Distance to the site's neighbours and maximum gap near the Fermi level of point defects in crystals that contain zinc

The calculations cover 8 point defects in crystals that contain zinc. They were run with PBEsol in the unnamed code. The table collects the resulting distance to the site's neighbours and maximum gap near the Fermi level.

| crystal | crystal structure | defect | mean distance to neighbours (Å) | max. gap near the Fermi level (eV) |
|---|---|---|---|---|
| ZnCd3HgSe5 | Cm | Br-doped, cell of 40 atoms | 2.8778 | 0.201 |
| ZnCdHgTe3 | P1 | Sb-doped, cell of 36 atoms | 2.6476 | 0.256 |
| MgZnSe2 | R-3m | P-doped, cell of 52 atoms | 2.5746 | 0.354 |
| ZnIn2Se4 | I-4 | Pb-doped, −1% biaxial strain in the (001) plane, cell of 35 atoms | 2.7937 | 0.610 |
| ZnO | wurtzite | 12.5% Al | 1.8094 | 0.770 |
| InGaZnO4 | R3m | Hf-doped, cell of 49 atoms | 2.1143 | 1.211 |
| Zn2SeS | P3m1 | Mg-doped, cell of 32 atoms | 2.4649 | 1.488 |
| ZnGeN2 | Pna2_1 | V-doped, cell of 32 atoms | 1.8721 | 2.077 |

Look at the maximum gap near the Fermi level and the distance to the site's neighbours side by side. Where the maximum gap near the Fermi level is larger, the distance to the site's neighbours is mostly smaller. An exception appears with Mg-doped Zn2SeS and ZnO with 12.5% Al. Of the two, Mg-doped Zn2SeS has the larger maximum gap near the Fermi level: 1.488 eV versus 0.770 eV. Its distance to the site's neighbours, however, is larger: 2.4649 Å versus 1.8094 Å. The largest distance to the site's neighbours in the table is that of Br-doped ZnCd3HgSe5. The smallest is that of ZnO with 12.5% Al.